For 11 crystals that contain zinc, we worked out the mean nearest-neighbour distance, density, minimum optical phonon frequency and formation energy. The method was PET-OMAD-S, and the program was UPET. The table shows the values.

| crystal | mean nearest-neighbour distance (Å) | density (g/cm³) | min. optical phonon at Γ (cm⁻¹) | formation energy (eV/atom) |
|---|---|---|---|---|
| ZnGeN2 (Ima2) | 1.86 | 5.20 | -191.66 | 0.11 |
| MgZnP2C2 (Pmm2) | 1.90 | 2.95 | -83.24 | 0.23 |
| CaZn2N2 (P-3m1) | 2.15 | 5.48 | 151.89 | -0.51 |
| Zn3Be3Se5S (P3m1) | 2.28 | 4.71 | 38.47 | -0.73 |
| Zn3TlAs2P (P-6m2) | 2.49 | 6.55 | -52.96 | -0.02 |
| ZnTe (P6_3mc) | 2.63 | 5.72 | 34.01 | -0.40 |
| ZnTe (P6_422) | 2.67 | 6.36 | 47.63 | -0.28 |
| ZnCdPt2 (P4/mmm) | 2.69 | 15.43 | 73.28 | -0.45 |
| LiZnSb (P6_3mc) | 2.70 | 5.44 | 60.39 | -0.38 |
| ZnPdPb8 (C222) | 2.88 | 11.00 | 24.69 | -0.03 |
| ZnTe5 (Pmna) | 2.91 | 7.05 | -34.69 | 0.10 |

There is a trend in the table. Crystals with a higher formation energy tend to have a lower minimum optical phonon frequency. An exception is ZnTe (P6_422). Its formation energy is higher than that of ZnTe (P6_3mc), at -0.28 eV/atom against -0.40 eV/atom. Its minimum optical phonon frequency is higher, though, at 47.63 cm⁻¹ against 34.01 cm⁻¹. One more exception is ZnCdPt2 compared with Zn3Be3Se5S. Its formation energy is higher, -0.45 eV/atom against -0.73 eV/atom. Its minimum optical phonon frequency is higher, 73.28 cm⁻¹ against 38.47 cm⁻¹. Any negative frequency in the table is really an imaginary one. It means that this form of the structure is not stable.